## Table of ionisation energy, minimum direct gap and electron affinity for films that contain magnesium

This memo covers 12 films that contain magnesium. For each one the table gives the ionisation energy, minimum direct gap and electron affinity, calculated with r2SCAN in VASP. The geometries come from an earlier relaxation with PBE.

| crystal | crystal structure | film | ionisation energy (eV) | minimum direct gap (eV) | electron affinity (eV) |
|---|---|---|---|---|---|
| Mg5Zn2O7(110) | – | 10 Å, Zn at the surface | 5.84 | 1.6 | 4.26 |
| MgSiSb2(010) | Pna2_1 | 13.5 Å | 5.11 | 1.2 | 4.14 |
| MgS(10-10) | P6_3mc | 7.0 Å | 6.93 | 3.4 | 3.60 |
| MgZnO2(11-20) | P3m1 | 9.9 Å | 5.98 | 2.5 | 3.46 |
| CaMg2Bi2(11-20) | P-3m1 | 9.6 Å | 4.32 | 1.0 | 3.29 |
| Mg2Pb(110) | antifluorite | 4.9 Å | 3.77 | 0.5 | 3.28 |
| MgZnSeS(11-20) | P3m1 | 8.1 Å | 6.40 | 3.1 | 3.28 |
| Mg2SeS(11-20) | R3m | 10.3 Å | 6.41 | 3.4 | 3.02 |
| MgTe(11-20) | wurtzite | 4.6 Å | 6.26 | 3.6 | 2.76 |
| MgTiN2(001) | Pnma | 3.6 Å | 4.82 | 2.5 | 2.58 |
| Sr2MgWO6(100) | I4/m | 5.6 Å | 5.05 | 3.0 | 2.06 |
| CsMgCl3(11-20) | – | 7 Å, Cl at the surface | 7.11 | 5.6 | 1.49 |

I find the highest ionisation energy for CsMgCl3(11-20), 7.11 eV, and the lowest ionisation energy for Mg2Pb(110), 3.77 eV. The data show a positive link between minimum direct gap and ionisation energy, although some crystals may not follow it. An example against the trend: MgTiN2(001) has a larger minimum direct gap than MgSiSb2(010), 2.5 eV compared with 1.2 eV, and still a lower ionisation energy, 4.82 eV compared with 5.11 eV. I split the table into the 3 crystals that contain sulfur and the remainder. The mean ionisation energy is 6.58 eV in the first group and 5.36 eV in the second.